**Computed surface energy and mean nearest-neighbour distance for a set of films that contain tin**

SevenNet calculations at the SevenNet-0 level supplied the surface energy and mean nearest-neighbour distance of the 8 films that contain tin collected here.

\begin{tabular}{lrrrr}
\hline
crystal & crystal structure & film & surface energy (J/m²) & mean nearest-neighbour distance (Å) \\
\hline
GeSnO4(100) & Cmmm & 12.9 Å & 0.9 & 1.9273 \\
Sn3N4(0001) & P6\_3/m & 5.2 Å & 1.4 & 2.0392 \\
Sn3PbO8(100) & Cmmm & 6.8 Å & 0.7 & 2.0495 \\
BeSnP2(110) & I-42d & 9.5 Å & 0.7 & 2.2509 \\
Ni2AuSn(110) & Heusler & 8.8 Å & 0.9 & 2.6141 \\
AuPdSn8(010) & C222 & 11.6 Å & 0.2 & 2.7995 \\
CuAg2Sn(100) & Pmn2\_1 & 4.6 Å & 0.6 & 2.8014 \\
Sn2TeSe(11-20) & R-3m & 4.3 Å & 0.1 & 2.8327 \\
\hline
\end{tabular}

In most rows, mean nearest-neighbour distance and surface energy pull in opposite directions: a larger mean nearest-neighbour distance usually comes with a lower surface energy. The rule does not hold for every pair. Ni2AuSn(110) has a larger mean nearest-neighbour distance than Sn3PbO8(100) (2.6141 Å against 2.0495 Å), yet a higher surface energy (0.9 J/m² against 0.7 J/m²). The mean nearest-neighbour distance of Sn3N4(0001) is 2.0392 Å, almost that of Sn3PbO8(100), 2.0495 Å. Their surface energies, 1.4 J/m² and 0.7 J/m², are clearly apart. No other crystal in the table reaches the surface energy of Sn3N4(0001), 1.4 J/m², and none falls below that of Sn2TeSe(11-20), 0.1 J/m².